### Calculated band gaps for crystals of space group P4mm

HSE06 calculations in VASP 6.6.1 gave the band gaps listed here for 11 crystals of space group P4mm. The structures used here came from an earlier relaxation with r2SCAN. Mean atomic masses were taken from the formulas and were not a result of the calculations.

| crystal | band gap (eV) | mean atomic mass (u) |
|---|---|---|
| BaSrZrTiO6 | 3.3 | 46.0 |
| Ba2TiSnS6 | 0.6 | 63.4 |
| BaZn2AsP | 0.6 | 74.8 |
| ZnPbS2 | 0.0 | 84.2 |
| BaCd2AsP | 1.0 | 93.6 |
| CaZrPb2O6 | 2.1 | 64.2 |
| Ti2SiPbO6 | 1.0 | 42.7 |
| PbZrO3 | 3.2 | 69.3 |
| WSO6 | 2.6 | 39.0 |
| BaSn2AsP | 0.0 | 96.1 |
| BaHg2AsP | 0.0 | 128.9 |

A tendency showed between band gap and mean atomic mass: as one rose, the other mostly fell. Against this tendency, PbZrO3 had a larger band gap than Ti2SiPbO6 (3.2 eV and 1.0 eV) but a higher mean atomic mass (69.3 u and 42.7 u).